Table of crystals of space group P-43m that contain silicon with their bulk modulus, longitudinal speed of sound, shear modulus and density

Here we compare 8 crystals of space group P-43m that contain silicon by their bulk modulus, longitudinal speed of sound, shear modulus and density. All values come from calculations with MACE-MPA-0 in MACE 0.3.16.

| crystal | bulk modulus (GPa) | longitudinal speed of sound (km/s) | shear modulus (GPa) | density (g/cm³) |
|---|---|---|---|---|
| Ti4Pt4SiGe3 | 166.1 | 5.050 | 57 | 9.49 |
| Ti4Pt4Si3Ge | 173.6 | 5.319 | 61 | 9.00 |
| Hf3TiNi4Si4 | 157.8 | 5.605 | 76 | 8.26 |
| HfTi3Ni4Si4 | 149.1 | 6.303 | 74 | 6.25 |
| SiSn3C4 | 160.9 | 6.389 | 65 | 6.07 |
| Si3SnC4 | 175.5 | 8.637 | 116 | 4.43 |
| Si7Sn | 81.3 | 6.746 | 40 | 2.95 |
| Si3P4 | 73.2 | 6.853 | 37 | 2.61 |

In most cases, a crystal with a higher density shows a lower longitudinal speed of sound. Si3SnC4 runs against this tendency: its density is higher than that of Si7Sn (4.43 g/cm³ against 2.95 g/cm³), yet its longitudinal speed of sound is higher (8.637 km/s against 6.746 km/s). Crystals that contain titanium, 4 in this table, reach a mean longitudinal speed of sound of 5.569 km/s, while the others average 7.156 km/s.